# The lattice parameter b and lattice parameter a of crystals of space group Cmm2 that contain selenium compared

The table below lists the lattice parameter b and lattice parameter a of 6 crystals of space group Cmm2 that contain selenium, all calculated with MACE-MPA-0+D3(BJ) in MACE.

```
crystal      b (Å)   a (Å)
ZnCd3Te2Se2   8.81  8.7909
MgCd3Se2S2    8.43  8.3697
ZnCd3Se2S2    8.34  8.2469
BeCd3Se2S2    8.17  7.9973
NbCu3Se2S2    7.91  7.6802
VCu3Se2S2     7.75  7.5533
```

The lattice parameter a is largest for ZnCd3Te2Se2, at 8.7909 Å, and smallest for VCu3Se2S2, at 7.5533 Å. Here the lattice parameter b and the lattice parameter a put the crystals in one and the same order, without exception.